### Results for crystals of two elements: mean nearest-neighbour distance and formation energy

Listed below are the mean nearest-neighbour distance and formation energy of 15 crystals of two elements. All values were calculated at the PBE level, with CP2K 2026.2 used throughout.

\begin{tabular}{lrrr}
\hline
crystal & structure & mean nearest-neighbour distance (Å) & formation energy (eV/atom) \\
\hline
In2O3 & Ia-3 & 2.18 & -1.514 \\
NbP & I4\_1md & 2.55 & -1.047 \\
GaCo & CsCl type & 2.50 & -0.239 \\
CuIr & WC type & 2.67 & 0.142 \\
Pb2Bi & P6/mmm & 3.34 & 0.104 \\
NbO2 & rutile & 2.04 & -2.462 \\
WP2 & C2/m & 2.40 & -0.379 \\
WSi2 & P6/mmm & 2.53 & 0.360 \\
Co2Ge & P6\_3/mmc & 2.38 & 0.033 \\
SiO2 & C222\_1 & 1.62 & -2.643 \\
Si3P4 & I-43d & 2.28 & 0.044 \\
TiS & NiAs type & 2.48 & -1.482 \\
MgF2 & rutile & 2.03 & -3.513 \\
Co2Si & P6\_3/mmc & 2.31 & -0.292 \\
ZrO2 & fluorite & 2.22 & -3.382 \\
\hline
\end{tabular}

- The highest formation energy in the table is found for WSi2 (0.360 eV/atom), and the lowest for MgF2 (-3.513 eV/atom).
- Where the formation energy is higher, the mean nearest-neighbour distance is mostly larger too.
- A departure from this tendency is seen for Si3P4 and NbP. Although the formation energy of Si3P4 (0.044 eV/atom) is higher than that of NbP (-1.047 eV/atom), its mean nearest-neighbour distance is smaller, at 2.28 Å against 2.55 Å.
- An exception is likewise recorded for Co2Si relative to TiS. The higher formation energy belongs to Co2Si, at -0.292 eV/atom against -1.482 eV/atom, yet a mean nearest-neighbour distance of 2.31 Å is obtained for Co2Si, which is smaller than the 2.48 Å of TiS.
- Averaged over the 4 crystals that contain oxygen, the formation energy is -2.500 eV/atom. For the remaining crystals, the average is -0.570 eV/atom.